### Calculated substitution energy, distance to the site's neighbours, change in volume per atom and maximum gap near the Fermi level of sodium-doped crystals

The following table holds the substitution energy, distance to the site's neighbours, change in volume per atom and maximum gap near the Fermi level of 9 sodium-doped crystals. All values come from calculations with PBEsol in the unnamed code.

| crystal | crystal structure | defect | substitution energy (eV) | mean distance to neighbours (Å) | change in volume (%) | max. gap near the Fermi level (eV) |
|---|---|---|---|---|---|---|
| CaGa2O4 | spinel | Na-doped, cell of 28 atoms | 4.621 | 2.17 | -0.5 | 2.7 |
| SnPb5Te4S2 | Pm | Na-doped, cell of 24 atoms | -0.526 | 3.09 | -1.3 | 0.2 |
| LiO | P6_3/mmc | Na-doped, cell of 72 atoms | 0.960 | 2.24 | 1.7 | 2.2 |
| InGaZnO4 | R3m | Na-doped, cell of 49 atoms | 3.893 | 2.37 | 0.2 | 1.5 |
| K2NbSbO6 | Pmm2 | Na-doped, cell of 40 atoms | 0.257 | 2.79 | -0.5 | 0.8 |
| SrO2 | Cmcm | Na-doped, cell of 48 atoms | 3.856 | 2.54 | -0.4 | 2.5 |
| ZnS | wurtzite | Na-doped, cell of 36 atoms | 1.277 | 2.56 | 1.7 | 2.1 |
| CdSbS2Br | C2/m | Na-doped, cell of 30 atoms | -0.037 | 2.82 | -0.1 | 1.6 |
| Li7TaO6 | R3 | Na-doped, cell of 28 atoms | 1.409 | 2.19 | 3.6 | 4.4 |

The distance to the site's neighbours and the substitution energy tend to run in opposite directions: where the distance to the site's neighbours is larger, the substitution energy is usually lower. A comparison of Na-doped InGaZnO4 and Na-doped Li7TaO6 runs against this tendency. Na-doped InGaZnO4 has the larger distance to the site's neighbours of the two (2.37 Å against 2.19 Å), while its substitution energy (3.893 eV) is higher than that of Na-doped Li7TaO6 (1.409 eV).